**Results for crystals of space group P4/mmm that contain selenium: band gap and mean nearest-neighbour distance**

The band gap and mean nearest-neighbour distance of 8 crystals of space group P4/mmm that contain selenium were computed with Quantum ESPRESSO 7.5, using LDA, and are shown in the following table. Mind that the mean atomic mass is not calculated here. It is fixed by the chemical formula.

```
crystal     band gap (eV)  mean nearest-neighbour distance (Å)  mean atomic mass (u)
SnPbTeSe             0.00                                 3.07                133.12
BaPbSe2              0.91                                 3.14                125.62
La2PSe               0.00                                 2.97                 96.94
LaYSe2               0.00                                 2.91                 96.44
La2ScFeSe6           0.00                                 2.56                 85.24
BaZrSeO2             1.54                                 2.40                 67.90
SrZrSeO2             1.81                                 2.35                 57.96
CaZrSeO2             1.83                                 2.33                 48.45
```

The series CaZrSeO2 1.83 eV, SrZrSeO2 1.81 eV, BaZrSeO2 1.54 eV replaces one element by the next heavier member of its group each time. The band gap drops with every replacement. As a rule, the mean atomic mass is lower where the band gap is larger, though the rule is not strict. Compare BaPbSe2 with La2ScFeSe6. The band gap of BaPbSe2 is larger (0.91 eV against 0.00 eV), while its mean atomic mass is higher (125.62 u against 85.24 u), contrary to the tendency. The 3 crystals that contain oxygen have a mean band gap of 1.73 eV. For the others, the mean is 0.18 eV.

It should be remembered that not all of these crystals need be makeable. The calculations do not decide this, and some exist only on paper.